## Calculated defect formation energy and maximum shift of a host atom of point defects in crystals that contain yttrium

Calculations with SevenNet-l3i5 in SevenNet supply the defect formation energy and maximum shift of a host atom of the 8 point defects in crystals that contain yttrium gathered in the following table.

| crystal | crystal structure | defect | defect formation energy (eV) | max. shift of a host atom (Å) |
|---|---|---|---|---|
| Y2InN3 | I4/mmm | In interstitial, cell of 31 atoms | 5.2 | 1.192 |
| YSc3AlN5 | R3m | N interstitial, cell of 31 atoms | 1.9 | 0.744 |
| YSc2Al3N6 | C2 | H interstitial, cell of 37 atoms | 1.1 | 0.289 |
| LaYNb2O8 | C2 | Nb interstitial, cell of 25 atoms | 3.2 | 0.278 |
| Y2Ti2O7 | Fd-3m | Li interstitial, cell of 45 atoms | −0.3 | 0.220 |
| BaY2O4 | spinel | O vacancy, cell of 27 atoms | 6.7 | 0.154 |
| YSc4InN6 | Cmmm | N vacancy (site 2 of 4), cell of 23 atoms | 1.8 | 0.121 |
| Y3Pd4 | R-3 | Pd vacancy (site 2 of 3), cell of 27 atoms | 1.5 | 0.037 |

Here the defect formation energy and the maximum shift of a host atom appear to vary independently of each other. At the top of the range in defect formation energy stands the O vacancy in BaY2O4 with 6.7 eV, while the Li interstitial in Y2Ti2O7, with −0.3 eV, sits at the bottom. Defect energies refer to neutral defects, with atoms exchanged with the pure elements.